**Computed maximum atomic spin moments of crystals of space group P4/mmm**

The table below covers 14 crystals of space group P4/mmm. Its columns give the maximum atomic spin moments. None of these values was measured. They come from PBEsol calculations in SIESTA 5.4.2. The crystal structures were relaxed beforehand with a different method, PBE. The mean atomic mass is not a calculated result. It follows from the formula.

| crystal | max. spin moment of an atom (μB) | mean atomic mass (u) |
|---|---|---|
| MnCo2Ni2Pt2Ru | 3.5 | 97.68 |
| Co6WMo | 0.3 | 79.17 |
| TaCo6Mo | 0.0 | 78.81 |
| NiMo | 0.1 | 77.32 |
| MnInNi2 | 3.4 | 71.79 |
| NbCo6Mo | 0.1 | 67.81 |
| MnZn3 | 3.0 | 62.77 |
| Ba2HfMnO6 | 2.9 | 60.41 |
| Ba2ZrMnO6 | 2.9 | 51.68 |
| AlFeCo2 | 2.9 | 50.17 |
| Ba2VNiO6 | 1.1 | 48.03 |
| Ba2TiMnO6 | 2.8 | 47.35 |
| SrRuO3 | 1.0 | 47.34 |
| Ca2VMnO6 | 2.7 | 28.20 |

In this table, the mean atomic mass and the maximum atomic spin moment show no clear relation. The mean maximum atomic spin moment is 0.1 μB for the 4 crystals that contain molybdenum. It is 2.6 μB for all the others.